For 14 crystals that contain arsenic, we calculated the lattice thermal conductivity at 300 K, volume per atom and minimum optical phonon frequency with r2SCAN, using the unnamed code. The results are collected in the table. Unlike the other columns, the mean atomic mass comes straight from the formula and not from the calculations.

```
crystal,structure,lattice thermal conductivity at 300 K (W/(m K)),mean atomic mass (u),volume per atom (Å³),min. optical phonon at Γ (cm⁻¹)
Al2Ga4Sb3As3,P3m1,24.0,77,25.80,33
AlGaSbAs,P3m1,21.1,73,25.90,42
AlGa2InAs4,P3m1,21.5,73,24.16,43
Ga3InAs2P2,P3m1,18.6,67,22.82,43
Cd2GeSnAs4,I-4,7.5,89,26.79,45
Al2Ga4As3P3,P3m1,40.6,54,21.55,45
Al6As5P,P3m1,57.5,47,22.49,48
Ga3B2As5,R3m,26.1,61,19.05,52
ZnAs,Pbca,3.4,70,19.42,58
AlGa3As2P2,R3m,36.8,56,21.53,58
Ga3InAs4,P-43m,23.4,78,24.13,67
GaAs,Pa-3,14.5,72,21.08,71
RhAs2,P2_1/c,28.3,84,17.47,103
IrAs2,P2_1/c,29.4,114,17.64,105
```

The volume per atom and the minimum optical phonon frequency tend to move in opposite directions in this table, although not every pair of crystals follows the pattern. One exception is Ga3InAs4, whose volume per atom of 24.13 Å³ is larger than the 21.55 Å³ of Al2Ga4As3P3, whilst its minimum optical phonon frequency, 67 cm⁻¹, is higher than 45 cm⁻¹. The highest minimum optical phonon frequency in the table belongs to IrAs2 and the lowest minimum optical phonon frequency to Al2Ga4Sb3As3. On average, the minimum optical phonon frequency is 45 cm⁻¹ for the 6 crystals that contain aluminium. For the remaining crystals it is 68 cm⁻¹.